### On the Fermi velocity and density of states near the Fermi level of crystals that contain antimony

This table collects calculated values of Fermi velocity and density of states near the Fermi level for 8 crystals that contain antimony. The calculations used SCAN as implemented in VASP 6.6.1. The calculations start from structures relaxed with another method, PBEsol. Unlike the other columns, the mean atomic mass requires no calculation beyond the formula.

| crystal | structure | mean Fermi velocity (×10⁵ m/s) | mean atomic mass (u) | DOS within 0.2 eV of the Fermi level (states/eV per atom) |
|---|---|---|---|---|
| BaSiSb2 | P3m1 | 3.6 | 102.2 | 0.828 |
| GaInSbAs | C2/m | 11.0 | 95.3 | 0.362 |
| InBSb2 | R3m | 4.7 | 92.3 | 0.213 |
| NbGe2Sb | R3m | 3.9 | 90.0 | 0.530 |
| SrSiSb2 | P3m1 | 2.7 | 89.8 | 0.846 |
| CrSb | NiAs type | 5.1 | 86.9 | 0.426 |
| VGe2Sb | R3m | 2.7 | 79.5 | 0.710 |
| SbO2 | fluorite | 3.8 | 51.3 | 0.475 |

On the whole, the crystals with the higher Fermi velocity are those with the lower density of states near the Fermi level. The tendency does not hold for BaSiSb2 and VGe2Sb. Although the Fermi velocity is higher for BaSiSb2, at 3.6 ×10⁵ m/s compared with 2.7 ×10⁵ m/s, its density of states near the Fermi level of 0.828 states/eV per atom is higher than the 0.710 states/eV per atom of VGe2Sb.